This memo collects calculated mean nearest-neighbour distance and density for 8 crystals of space group R-3. The calculations were run with PET-OMat-S+D3(BJ) in UPET. Unlike the other columns, the mean atomic mass comes from the formula alone, not from the calculations.

```
crystal   mean atomic mass (u)  mean nearest-neighbour distance (Å)  density (g/cm³)
Na2WSnO6                  44.5                                2.030             6.18
SbI3                     125.6                                3.012             5.17
TiZnO3                    32.2                                1.909             5.12
Al6WO12                   28.3                                1.882             5.11
Li8PbO6                   23.9                                1.913             4.39
LuScB2S6                  43.4                                1.973             3.68
ScInB2S6                  37.4                                1.964             3.27
Li8GeO6                   14.9                                1.896             3.16
```

The mean nearest-neighbour distance and the mean atomic mass mostly move in the same direction. A crystal with a larger mean nearest-neighbour distance usually also has a higher mean atomic mass. One exception: Li8PbO6 has a larger mean nearest-neighbour distance than TiZnO3 (1.913 Å against 1.909 Å), while the mean atomic mass of Li8PbO6 is lower (23.9 u against 32.2 u).